We calculated density, lattice parameter c and volume per atom for 6 crystals of space group R-3c that contain selenium with PBE, running GPAW 26.7.0. The values follow. The mean atomic mass is not a calculated result but follows from the formula.

```
crystal  mean atomic mass (u)  density (g/cm³)   c (Å)  volume per atom (Å³)
Ga2Se3                     75             5.60  17.826                22.328
In2Se3                     93             5.83  18.798                26.584
Ag3BSe3                    82             5.61  20.108                24.151
Sc2Se3                     65             4.43  18.551                24.494
Al2Se3                     58             4.59  17.472                21.065
Y2Se3                      83             4.74  19.442                29.030
```

Broadly, lattice parameter c rises with mean atomic mass. The tendency fails for In2Se3 and Ag3BSe3: mean atomic mass 93 u against 82 u, lattice parameter c 18.798 Å against 20.108 Å. The crystal with the higher mean atomic mass, In2Se3, has the smaller lattice parameter c. Lattice parameter c ranges from 17.472 Å for Al2Se3 to 20.108 Å for Ag3BSe3. The lattice parameter c rises at every step of Al2Se3 17.472 Å, Ga2Se3 17.826 Å, In2Se3 18.798 Å, where a single element is replaced by the next one down its group.